For 10 point defects in crystals that contain aluminium I computed the maximum atomic spin moment and maximum gap near the Fermi level using HSE03 as implemented in the unnamed plane-wave code. The values are collected below. I used structures relaxed with PBEsol as input for these calculations.

\begin{tabular}{lrrrr}
\hline
crystal & crystal structure & defect & max. spin moment of an atom (μB) & max. gap near the Fermi level (eV) \\
\hline
ScZnAlO4 & R3m & Cu-doped, −3\% biaxial strain in the (0001) plane, cell of 28 atoms & 0.632 & 2.96 \\
ScAl3O6 & R3 & Al vacancy (site 3 of 3), cell of 39 atoms & 0.505 & 5.84 \\
AlPO4 & I-4 & Al vacancy, −1\% biaxial strain in the (001) plane, cell of 29 atoms & 0.468 & 4.52 \\
Y6AlInN8 & C2/m & Y vacancy (site 3 of 3), cell of 31 atoms & 0.401 & 1.40 \\
Y3ScAl4In4N12 & P3m1 & In vacancy (site 1 of 2), cell of 23 atoms & 0.351 & 1.81 \\
AlGaCu2O4 & C2/m & Cu vacancy, +2.4\% biaxial strain in the (10-10) plane, cell of 31 atoms & 0.319 & 1.81 \\
AlGa2InO6 & Cm & Cd-doped, cell of 30 atoms & 0.265 & 3.00 \\
MgAlInO4 & R3m & Hg-doped, cell of 28 atoms & 0.241 & 1.49 \\
LiAlO2 & P4\_12\_12 & Li vacancy, cell of 31 atoms & 0.234 & 5.77 \\
Al4SnO8 & C2/m & 8.33\% Pb & 0.158 & 2.39 \\
\hline
\end{tabular}

The maximum atomic spin moment ranges from 0.158 μB for Al4SnO8 with 8.33% Pb to 0.632 μB for Cu-doped ScZnAlO4. Knowing the maximum gap near the Fermi level of a crystal in this table tells me little about its maximum atomic spin moment. Cu-doped ScZnAlO4 and Cd-doped AlGa2InO6 have nearly the same maximum gap near the Fermi level (2.96 eV and 3.00 eV), but clearly different values of maximum atomic spin moment: 0.632 μB and 0.265 μB.